Computed ionisation energy and minimum direct gap for films that contain phosphorus

Here we summarize AM05 calculations in Quantum ESPRESSO of the ionisation energy and minimum direct gap for 9 films that contain phosphorus. We took the structures as relaxed with PBEsol and did not relax them again.

```
crystal         crystal structure                     film  ionisation energy (eV)  minimum direct gap (eV)
In5Sb2P3(110)                   –  10 Å, Sb at the surface                    4.17                     0.50
In5As2P3(110)                   –  10 Å, As at the surface                    4.83                     1.00
In3As2P(100)                 Imm2                    8.5 Å                    4.96                     1.04
InP(110)                        –   10 Å, P at the surface                    5.09                     1.14
BP(10-10)                wurtzite                   11.0 Å                    4.90                     1.39
AlGaPN(11-20)                P3m1                    6.9 Å                    5.18                     1.52
AlGa4P5(11-20)                R3m                    7.7 Å                    5.36                     1.59
GaInP2(11-20)                 R3m                    8.0 Å                    5.23                     1.59
AlInP2(11-20)                 R3m                    8.0 Å                    5.47                     1.71
```

- In this table, AlInP2(11-20) has the largest minimum direct gap, at 1.71 eV, and In5Sb2P3(110) the smallest, at 0.50 eV.
- If you sort the crystals by minimum direct gap, the ionisation energy mostly increases along with it, though a few crystals break the pattern.
- Compare BP(10-10) and In3As2P(100). The minimum direct gap is larger for BP(10-10) (1.39 eV against 1.04 eV), but the ionisation energy of BP(10-10) is lower (4.90 eV against 4.96 eV), contrary to the trend.
- Crystals that contain aluminium, 3 in this table, average 1.61 eV in minimum direct gap, while the others average 1.11 eV.